## Minimum optical phonon frequency and volume per atom for a set of elemental crystals: calculated values

Listed below are 12 elemental crystals together with their minimum optical phonon frequency and volume per atom. Each value is the result of a SevenNet-l3i5 calculation performed in SevenNet 0.13.0.

| crystal | min. optical phonon at Γ (cm⁻¹) | volume per atom (Å³) |
|---|---|---|
| Sn (I4_1/amd) | 44.2 | 28.36 |
| Ge (P6_3/mmc) | 65.7 | 23.89 |
| Zr (P6/mmm) | 60.5 | 22.92 |
| Mg (hcp) | 109.6 | 22.91 |
| Ga (Cmce) | 49.1 | 20.36 |
| Nb (hcp) | 62.6 | 18.97 |
| Au (hcp) | 28.8 | 18.18 |
| Al (hcp) | 123.5 | 16.48 |
| Pd (hcp) | 83.6 | 15.51 |
| Re (hcp) | 79.7 | 15.09 |
| Co (hcp) | 128.2 | 10.81 |
| C (P6_3/mmc) | 508.7 | 5.72 |

At the two ends of the range in minimum optical phonon frequency are Au, with 28.8 cm⁻¹, and C, with 508.7 cm⁻¹. Crystals with a higher minimum optical phonon frequency tend to have a smaller volume per atom, although the relation is not strict. The tendency does not hold for Ge and Au: with 65.7 cm⁻¹ the minimum optical phonon frequency of Ge is higher than the 28.8 cm⁻¹ of Au, while the volume per atom of Ge, 23.89 Å³, is larger than that of Au, 18.18 Å³.